**Computed data for crystals of space group P4/mmm: volume per atom, minimum optical phonon frequency, formation energy and maximum zone-centre phonon frequency without LO shift**

We calculated the volume per atom, minimum optical phonon frequency, formation energy and maximum zone-centre phonon frequency without LO shift of 14 crystals of space group P4/mmm with SevenNet-0 in SevenNet. The table collects the results.

```
crystal    volume per atom (Å³)  min. optical phonon at Γ (cm⁻¹)  formation energy (eV/atom)  max. phonon at Γ, no LO shift (cm⁻¹)
MgCdS2                   19.570                               74                     -0.9365                                228.30
Nb2CrFe                  14.362                              108                     -0.1041                                254.26
NaAuCl2                  21.933                               36                     -0.9407                                268.66
NiRuSi4                  14.270                               57                     -0.4152                                304.54
ZrInCN                   12.934                              116                     -0.2454                                512.01
Ba2LiSbO4                19.563                              -75                     -1.8909                                568.71
CsLaTi2O6                12.822                             -257                     -2.9629                                668.71
Rb2Sn2O5                 16.964                               81                     -1.4964                                675.13
CsNdTi2O6                12.687                             -250                     -2.9184                                701.14
La2ScAlO6                12.296                             -104                     -3.3458                                726.37
SrHfTi2O6                11.831                             -188                     -2.7661                                765.82
Ca2TaBiO6                15.057                             -254                     -2.1949                                768.40
BaHfTi2O6                12.217                             -184                     -2.7662                                799.33
Mg2HfSnO6                13.231                             -239                     -2.0873                                840.44
```

Nb2CrFe has the highest formation energy in the table (-0.1041 eV/atom), and La2ScAlO6 has the lowest formation energy (-3.3458 eV/atom). In general, the minimum optical phonon frequency is higher for crystals whose formation energy is higher. Against this tendency, Ca2TaBiO6 has a higher formation energy than La2ScAlO6 (-2.1949 eV/atom and -3.3458 eV/atom) and still a lower minimum optical phonon frequency (-254 cm⁻¹ and -104 cm⁻¹).

Negative frequencies in the table denote imaginary modes, indicating that the structure is not stable in this form.